The values in the table were not taken from experiment but calculated with mBEEF in VASP 6.6.1: they gave the band gaps of 14 crystals of two elements. All crystal structures had been relaxed beforehand with HSE06+D3. Only the mean atomic mass was independent of the calculations, being fixed by the formula of each crystal.

```
crystal  structure  mean atomic mass (u)  band gap (eV)
InSe      P6_3/mmc                  96.9          1.015
CS2       P4_2/mnm                  25.4          3.510
Se2C          Pnma                  56.7          2.716
HfSe2    CdI2 type                 112.1          0.853
CO2         rutile                  14.7          7.112
CO2           Pnma                  14.7          7.171
Te2C          Pnma                  89.1          1.249
CF4           C2/c                  17.6          9.929
GaS           R-3m                  50.9          2.282
ZrS2     CdI2 type                  51.8          1.459
SnO           Cmce                  67.4          1.703
GeCl3          R-3                  44.7          4.041
InSe         P-6m2                  96.9          0.966
CS2           Pnma                  25.4          3.604
```

As a rule, though not without exceptions, the crystals with the higher mean atomic mass were those with the smaller band gap. For CF4 compared with CO2 (rutile), the tendency was reversed. The mean atomic mass was 17.6 u against 14.7 u, while the band gap was 9.929 eV against 7.112 eV, so CF4 had the higher mean atomic mass and still the larger band gap. Averaged over the 7 crystals that contain carbon, the band gap was 5.042 eV. The remaining crystals averaged 1.760 eV. The largest band gap in the table belonged to CF4, at 9.929 eV, while HfSe2 had the smallest band gap, at 0.853 eV.